This table holds extinction coefficient at 193 nm, refractive index at 193 nm, refractive index at 589 nm and formation energy for 11 crystals of four elements. The values come from HSE06 calculations run in VASP 6.6.1.

| crystal | structure | extinction coefficient at 193 nm | refractive index at 193 nm | refractive index at 589 nm | formation energy (eV/atom) |
|---|---|---|---|---|---|
| La2ScAlO6 | R-3 | 0.030 | 2.648 | 2.030 | -3.595 |
| Mg3ZnSe2S2 | Pm | 1.300 | 2.900 | 2.156 | -1.323 |
| Mg5HgSe2S4 | P3m1 | 0.924 | 2.833 | 2.236 | -1.285 |
| Al2TeSeS | Cc | 2.007 | 2.566 | 2.431 | -0.940 |
| AlGaTeS2 | Imm2 | 1.834 | 2.603 | 2.477 | -0.838 |
| ScInAg2S4 | P2/m | 1.705 | 2.296 | 2.525 | -0.933 |
| Mg3BeGe4P8 | C2 | 2.561 | 2.212 | 3.134 | -0.326 |
| MgBe3Ge4P8 | C2 | 2.876 | 2.321 | 3.166 | -0.309 |
| CdCu2SiTe4 | Aem2 | 2.145 | 1.873 | 3.474 | -0.288 |
| MgPb2SeS2 | I4/mmm | 1.845 | 1.634 | 3.760 | -0.818 |
| ScAg2AsS4 | P2/m | 2.045 | 1.617 | 4.423 | -0.697 |

For the refractive index at 193 nm, the two ends of the table are ScAg2AsS4 at 1.617 and Mg3ZnSe2S2 at 2.900. The refractive index at 193 nm and the refractive index at 589 nm tend to move in opposite directions: a higher refractive index at 193 nm usually comes with a lower refractive index at 589 nm. The tendency does not hold for Mg3ZnSe2S2 and La2ScAlO6. The refractive index at 193 nm of Mg3ZnSe2S2 is higher, at 2.900 against 2.648, but its refractive index at 589 nm is higher: 2.156 against 2.030. The 3 crystals that contain aluminium have a mean refractive index at 193 nm of 2.606. The others average 2.211.